## Crystals of four elements: calculated effective electron mass and band gap

For 11 crystals of four elements, the effective electron mass and band gap were calculated with LDA, using CP2K, and are summarised in the table. Prior to these calculations, the structures had been relaxed with PBE.

<table>
<tr><th>crystal</th><th>electron mass (mₑ)</th><th>band gap (eV)</th></tr>
<tr><td>ScAl3In4N8 (Cm)</td><td>0.2</td><td>0.99</td></tr>
<tr><td>Sc2AlGaO6 (R3)</td><td>0.6</td><td>4.34</td></tr>
<tr><td>ScAlGa2O6 (R3)</td><td>0.4</td><td>3.67</td></tr>
<tr><td>SiGeN2O (Cc)</td><td>0.5</td><td>3.75</td></tr>
<tr><td>Na2Bi2TeS3 (Cm)</td><td>0.2</td><td>0.90</td></tr>
<tr><td>MgZnCdO3 (Cm)</td><td>0.2</td><td>0.61</td></tr>
<tr><td>Al3In4BN8 (Cm)</td><td>0.2</td><td>0.76</td></tr>
<tr><td>Al5Ga2InN8 (P-42m)</td><td>0.2</td><td>2.42</td></tr>
<tr><td>Al5GaAs3P3 (P31m)</td><td>0.3</td><td>1.25</td></tr>
<tr><td>ZnPb2Te2S (P3m1)</td><td>0.2</td><td>0.73</td></tr>
<tr><td>AlGa2InO6 (Cm)</td><td>0.2</td><td>1.83</td></tr>
</table>

On the whole, the band gap is larger where the effective electron mass is larger, although the tendency is not strict. An exception is seen for Al5GaAs3P3 and Al5Ga2InN8: Al5GaAs3P3 has the larger effective electron mass of the two (0.3 mₑ against 0.2 mₑ), yet its band gap is smaller (1.25 eV against 2.42 eV).